Crystals of space group P6_3/mmc that contain selenium and their band gap, mean nearest-neighbour distance and lattice parameter c

I calculated the band gap, mean nearest-neighbour distance and lattice parameter c of 7 crystals of space group P6_3/mmc that contain selenium with r2SCAN+rVV10, running the unnamed code, and set out the values in the table below.

```
crystal  band gap (eV)  mean nearest-neighbour distance (Å)  c (Å)
NiSe2              0.0                                2.395  10.86
VSe2               0.2                                2.492  12.86
TaSe2              0.0                                2.594  13.03
MoSe2              1.0                                2.528  13.10
HfSe2              0.2                                2.688  13.11
WSe2               1.1                                2.530  13.15
InSe               0.8                                2.643  16.93
```

- TaSe2 and WSe2 have nearly the same lattice parameter c, 13.03 Å and 13.15 Å, but clearly different band gaps: 0.0 eV and 1.1 eV.
- By and large, lattice parameter c and band gap move in the same direction in this table.
- Consider TaSe2 and VSe2. The lattice parameter c is 13.03 Å for TaSe2 and 12.86 Å for VSe2, so TaSe2 has the larger lattice parameter c. Its band gap, however, is smaller: 0.0 eV, as against 0.2 eV.